The table below lists the density of states near the Fermi level and Fermi velocity of 6 crystals that contain fluorine, as calculated with PBEsol in FLEUR. All structures used here were previously relaxed with PBE. No calculation enters the mean atomic mass, which is determined by the formula of each crystal.

| crystal | DOS within 0.2 eV of the Fermi level (states/eV per atom) | mean atomic mass (u) | mean Fermi velocity (×10⁵ m/s) |
|---|---|---|---|
| Na2F (CdI2 type) | 0.16 | 21.66 | 8.10 |
| Cu2AsF (P-4m2) | 0.28 | 55.25 | 5.87 |
| Cu2PF (P-4m2) | 0.28 | 44.27 | 5.86 |
| Cu2NF (P-4m2) | 0.34 | 40.02 | 3.44 |
| Mn2NF (R-3m) | 0.54 | 35.72 | 2.68 |
| CuClF (half-Heusler) | 2.44 | 39.33 | 0.65 |

Crystals with a higher density of states near the Fermi level tend, on the whole, to have a lower Fermi velocity. With 8.10 ×10⁵ m/s, Na2F shows the highest Fermi velocity of the set, while CuClF, with 0.65 ×10⁵ m/s, shows the lowest. The Fermi velocity increases monotonically through the series Cu2NF 3.44 ×10⁵ m/s, Cu2PF 5.86 ×10⁵ m/s, Cu2AsF 5.87 ×10⁵ m/s, in which one element descends its group.